**Calculated net spin moment per atom and density of crystals that contain tin**

Here are the calculated net spin moment per atom and density of 10 crystals that contain tin. Method: LDA, run in SIESTA.

```
crystal            net moment per atom (μB)  density (g/cm³)
TiSnH6 (Fm-3m)                         0.20              2.7
V4Ge3Sn2C3 (P3m1)                      0.18              6.0
MnCu2SnS4 (I-42m)                      0.55              4.7
InCuSn2O6 (Pmm2)                       0.03              6.2
VSnSe4 (P-3m1)                         0.19              6.1
Li2MnSnS4 (I-42m)                      0.62              3.2
Sr2RuSnO6 (C2/m)                       0.20              6.5
V2MoSnO8 (Immm)                        0.27              5.8
Nb2VSnO8 (Imm2)                        0.19              5.9
InCuSnO4 (Imma)                        0.00              6.9
```

Where the net spin moment per atom is larger, the density is usually lower. Not all crystals follow this. Sr2RuSnO6 has a larger net spin moment per atom than V4Ge3Sn2C3, 0.20 μB against 0.18 μB. Its density, 6.5 g/cm³, is still higher than the 6.0 g/cm³ of V4Ge3Sn2C3. The 5 crystals that contain oxygen have a mean net spin moment per atom of 0.14 μB. For the others, the mean is 0.35 μB.